# Crystals that contain sodium and their formation energy, band gap, effective hole mass and density

This table holds the formation energy, band gap, effective hole mass and density of 10 crystals that contain sodium. The numbers come from PBEsol calculations run in GPAW.

| crystal | structure | formation energy (eV/atom) | band gap (eV) | hole mass (mₑ) | density (g/cm³) |
|---|---|---|---|---|---|
| NaN3 | R-3m | −0.1576 | 4.02 | 2.2 | 1.874 |
| NaH | rock salt | −0.2152 | 3.62 | 1.4 | 1.461 |
| NaLiH2 | P4/mmm | −0.2672 | 3.50 | 0.7 | 1.198 |
| K2NaSb | P6_3mc | −0.3805 | 0.36 | 1.0 | 2.453 |
| CsNa2Sb | Heusler | −0.3880 | 0.71 | 0.2 | 3.923 |
| Na6AsPSe4S4 | P1 | −0.7757 | 0.96 | 0.8 | 3.160 |
| Na2AgSbBr6 | Fm-3m | −0.9304 | 0.55 | 0.3 | 3.808 |
| Na2ZnSnO4 | C222_1 | −1.5863 | 1.74 | 1.3 | 4.087 |
| Na3Y3Se5S | Cm | −1.7516 | 1.77 | 0.4 | 4.328 |
| KNa2Cl3 | Immm | −1.8832 | 4.92 | 1.4 | 2.145 |

The formation energy is highest for NaN3 (−0.1576 eV/atom) and lowest for KNa2Cl3 (−1.8832 eV/atom). As a rule, a higher formation energy comes with a lower density. There may be exceptions. Compare CsNa2Sb (formation energy −0.3880 eV/atom, density 3.923 g/cm³) with KNa2Cl3 (formation energy −1.8832 eV/atom, density 2.145 g/cm³). CsNa2Sb has the higher formation energy, yet the higher density. For K2NaSb and CsNa2Sb, the formation energy is close: −0.3805 eV/atom versus −0.3880 eV/atom. The density is not close: 2.453 g/cm³ versus 3.923 g/cm³.